Calculated density of states near the Fermi level and Fermi velocity of elemental crystals

The table below lists the density of states near the Fermi level and Fermi velocity of 11 elemental crystals, as calculated with revPBE in Elk. A prior relaxation with PBEsol provided the crystal structures on which these calculations are based.

| crystal | structure | DOS within 0.2 eV of the Fermi level (states/eV per atom) | mean Fermi velocity (×10⁵ m/s) |
|---|---|---|---|
| Sn | bcc | 0.571 | 15.0 |
| Au | fcc | 0.281 | 13.5 |
| Sn | I4_1/amd | 0.468 | 12.9 |
| Na | bcc | 0.458 | 10.7 |
| K | bcc | 0.718 | 8.5 |
| Rh | fcc | 1.269 | 6.2 |
| Cr | bcc | 0.673 | 5.4 |
| Cs | bcc | 1.280 | 5.3 |
| Ta | hcp | 1.238 | 5.0 |
| V | bcc | 1.709 | 4.1 |
| Pd | hcp | 2.274 | 2.5 |

Across the table, crystals with a higher density of states near the Fermi level mostly have a lower Fermi velocity, although the link is not strict. Not every pair fits the tendency. The density of states near the Fermi level of Sn (bcc) (0.571 states/eV per atom) is higher than that of Na (0.458 states/eV per atom), but the Fermi velocity of Sn (bcc), 15.0 ×10⁵ m/s, is higher than the 10.7 ×10⁵ m/s found for Na. Looking at the density of states near the Fermi level column, Pd stands at the top with 2.274 states/eV per atom, whereas Au, at 0.281 states/eV per atom, has the lowest density of states near the Fermi level of the table.